Table of mean nearest-neighbour distance, band gap and surface energy for films with (001) faces that contain oxygen

The table below lists the mean nearest-neighbour distance, band gap and surface energy of 9 films with (001) faces that contain oxygen, all calculated with r2SCAN+D3(BJ) in the unnamed plane-wave code.

```
crystal        crystal structure    film  mean nearest-neighbour distance (Å)  band gap (eV)  surface energy (J/m²)
LaSbO4(001)                 Pbcn   7.7 Å                                2.002           2.84                   1.42
SnO2(001)                 rutile   9.7 Å                                1.997           1.25                   2.30
HfO2(001)                 P2_1/c   7.9 Å                                1.986           4.71                   1.83
Ti2AlO5(001)                Cmcm  19.3 Å                                1.860           0.00                   1.87
Ag2SeO4(001)                Fddd  15.7 Å                                1.859           1.06                   0.50
Na2Be2O3(001)             P2_1/c   7.4 Å                                1.768           3.63                   1.18
SiO2(001)                 rutile   5.3 Å                                1.664           5.21                   1.30
Ag2CO3(001)               P2_1/m   4.9 Å                                1.554           1.77                   0.68
CO2(001)                P4_12_12   4.2 Å                                1.286           5.95                  -0.51
```

- On the whole, the surface energy rises along with the mean nearest-neighbour distance: where the mean nearest-neighbour distance is larger, the surface energy is usually higher too.
- Not every pair follows the trend. Compare LaSbO4(001) and Ti2AlO5(001): the mean nearest-neighbour distance is 2.002 Å for LaSbO4(001) and 1.860 Å for Ti2AlO5(001), while the surface energy is 1.42 J/m² and 1.87 J/m², so here the surface energy is lower for the crystal whose mean nearest-neighbour distance is larger.
- In mean nearest-neighbour distance, Ti2AlO5(001) and Ag2SeO4(001) hardly differ (1.860 Å against 1.859 Å). In surface energy, however, they do: 1.87 J/m² for Ti2AlO5(001), 0.50 J/m² for Ag2SeO4(001).